I ran LDA calculations in the unnamed plane-wave code for 10 crystals of space group P3m1 that contain phosphorus, and the table gives the lattice parameter a and minimum direct gap that came out of them.

| crystal | a (Å) | minimum direct gap (eV) |
|---|---|---|
| Ga3AsP2 | 3.8613 | 1.27 |
| ZrPCl | 3.6147 | 1.75 |
| Al2InP3 | 3.9330 | 1.89 |
| Al2AsP | 3.9110 | 2.06 |
| GaInP2 | 3.9505 | 0.63 |
| In3AsP2 | 4.1656 | 0.16 |
| Al2GaP3 | 3.8332 | 2.04 |
| GaAlP2 | 3.8171 | 1.62 |
| Al3As2P | 3.9339 | 2.19 |
| AlGa2P3 | 3.8106 | 1.43 |

Of all the crystals here, In3AsP2 has the largest lattice parameter a (4.1656 Å), while ZrPCl has the smallest (3.6147 Å). In this table I see no clear relation between the minimum direct gap and the lattice parameter a.